The density, mean nearest-neighbour distance and formation energy given below for 13 crystals of space group Cmme come from calculations with PBE in VASP.

| crystal | density (g/cm³) | mean nearest-neighbour distance (Å) | formation energy (eV/atom) |
|---|---|---|---|
| TaNbGa6 | 8.95 | 2.70 | -0.2330 |
| Mg3CO | 2.36 | 2.19 | -0.4436 |
| InAgO | 6.38 | 2.17 | -0.3243 |
| PtRhPb4 | 13.15 | 2.95 | -0.0994 |
| SnBi2Te4 | 6.89 | 3.15 | -0.1411 |
| Cd3BiAs | 6.91 | 2.83 | 0.0900 |
| Ba2ClOF | 4.20 | 2.73 | -2.9309 |
| Mg2ZnSiO5 | 3.79 | 1.82 | -2.4410 |
| LiCuO | 3.76 | 1.84 | -1.0890 |
| Cd3SbAs | 6.06 | 2.82 | 0.0759 |
| InCuO | 5.73 | 2.02 | -0.4839 |
| Zn3BiAs | 6.55 | 2.62 | 0.1140 |
| Hg3BiAs | 10.17 | 2.90 | 0.1542 |

There is a general tendency for the formation energy to be higher where the density is higher. A counterexample is TaNbGa6, whose density (8.95 g/cm³) is higher than that of Cd3SbAs (6.06 g/cm³) but whose formation energy (-0.2330 eV/atom) is lower than the value for Cd3SbAs (0.0759 eV/atom). The same holds for PtRhPb4 relative to Zn3BiAs, where the density is higher for PtRhPb4 (13.15 g/cm³ versus 6.55 g/cm³) while the formation energy is lower for PtRhPb4, at -0.0994 eV/atom against 0.1140 eV/atom.